Crystals of space group R-3m: densities of states near the Fermi level

Here we consider 8 crystals of space group R-3m and report their densities of states near the Fermi level, which were calculated at the WC level with FLEUR MaX-R8.1. Before these calculations, the crystal structures had been relaxed with r2SCAN. The column for mean atomic mass is derived from the chemical formula rather than from the calculations.

```
crystal      mean atomic mass (u)  DOS within 0.2 eV of the Fermi level (states/eV per atom)
TiVC2                       30.71                                                        0.4
Zr4TiN5                     48.28                                                        0.4
SiSn                        73.40                                                        0.2
Sc2GeTe2Se2                 82.24                                                        0.9
InCuSn                      99.03                                                        0.4
ScInTe2                    103.74                                                        0.2
NiAu                       127.83                                                        1.3
Bi                         208.98                                                        0.1
```

The density of states near the Fermi level ranges from 0.1 states/eV per atom for Bi to 1.3 states/eV per atom for NiAu. Knowing the density of states near the Fermi level of a crystal in this set says little about its mean atomic mass.